For 9 point defects in crystals that contain molybdenum, the maximum shift of a host atom, outward shift of the neighbours and density of states near the Fermi level were calculated with r2SCAN using VASP. The results are collected in the following table.

```
crystal     crystal structure                                                                  defect  max. shift of a host atom (Å)  mean outward shift of neighbours (Å)  DOS within 0.4 eV of the Fermi level (states/eV per atom)
VMoN2                   P-3m1                                      Mo-on-V antisite, cell of 36 atoms                           0.06                                  0.05                                                       0.46
W2MoSi4Ge2               Fmm2  Ge-on-Si antisite (next to 4 Ge, 1 Mo, 1 Si and 4 W), cell of 27 atoms                           0.03                                  0.02                                                       0.13
W2MoC3                  P-6m2                                      Mo-on-W antisite, cell of 24 atoms                           0.01                                  0.00                                                       0.17
W2MoSi5Ge                  Cm              Mo-on-W antisite (next to 3 Ge and 7 Si), cell of 27 atoms                           0.01                                  0.00                                                       0.11
W4MoN5                  P-6m2                                            Mo vacancy, cell of 39 atoms                           0.14                                  0.00                                                       0.44
TiNb2MoN4                P3m1                       Mo-on-Nb antisite (site 2 of 2), cell of 32 atoms                           0.02                                 −0.01                                                       0.38
TiMoC2                   R-3m                                     Ti-on-Mo antisite, cell of 28 atoms                           0.02                                 −0.02                                                       0.34
AlWMo2                Heusler                                     Mo-on-Al antisite, cell of 32 atoms                           0.05                                 −0.04                                                       0.83
MoB2                   P6/mmm                                            Mo vacancy, cell of 23 atoms                           0.05                                 −0.04                                                       0.44
```

There is a general tendency for the density of states near the Fermi level to be higher in crystals whose maximum shift of a host atom is larger. The Mo vacancy in W4MoN5 and the Mo-on-Al antisite in AlWMo2 run against this tendency. The Mo vacancy in W4MoN5 has the larger maximum shift of a host atom of the two (0.14 Å against 0.05 Å), yet its density of states near the Fermi level is lower (0.44 states/eV per atom against 0.83 states/eV per atom). The highest density of states near the Fermi level in the table belongs to the Mo-on-Al antisite in AlWMo2, at 0.83 states/eV per atom. The lowest belongs to the Mo-on-W antisite in W2MoSi5Ge, at 0.11 states/eV per atom.